Substitution energy, distance to the site's neighbours and change in volume per atom for point defects in crystals that contain selenium

The table lists substitution energy, distance to the site's neighbours and change in volume per atom for 9 point defects in crystals that contain selenium, calculated with r2SCAN+D3(BJ) in the unnamed code.

| crystal | crystal structure | defect | substitution energy (eV) | mean distance to neighbours (Å) | change in volume (%) |
|---|---|---|---|---|---|
| Bi4Se3 | R-3m | Cl-doped, cell of 28 atoms | -0.1 | 2.9396 | 0.636 |
| Sb2Se3 | Pnma | I-doped, cell of 40 atoms | 0.4 | 3.1616 | 2.107 |
| NbSe2 | P6_3/mmc | P-doped, cell of 54 atoms | 0.9 | 2.4334 | 0.350 |
| V2Se | P4/nmm | Te-doped, cell of 24 atoms | 1.1 | 2.7252 | 2.577 |
| MoSeS | P-6m2 | P-doped, cell of 24 atoms | 1.4 | 2.3775 | -1.257 |
| Zn4BeTe2Se3 | Imm2 | Al-doped, cell of 30 atoms | 1.6 | 2.5509 | 1.195 |
| Mo3TeSeS4 | Cm | I-doped, cell of 45 atoms | 2.4 | 2.7232 | 2.630 |
| WSe2 | P6_3/mmc | Ni-doped, cell of 54 atoms | 3.6 | 2.5099 | 0.158 |
| MoSe2 | P6_3/mmc | Ni-doped, cell of 24 atoms | 3.7 | 2.4629 | 0.161 |

The largest distance to the site's neighbours belongs to I-doped Sb2Se3 (3.1616 Å), the smallest to P-doped MoSeS (2.3775 Å). By and large, the crystals with the larger change in volume per atom are also those with the larger distance to the site's neighbours. Against this tendency, the change in volume per atom of P-doped NbSe2 exceeds that of Ni-doped WSe2 (0.350 % against 0.158 %), while its distance to the site's neighbours is smaller: 2.4334 Å against 2.5099 Å.

Each defect is neutral, and its energy refers to exchange of atoms with the pure elements.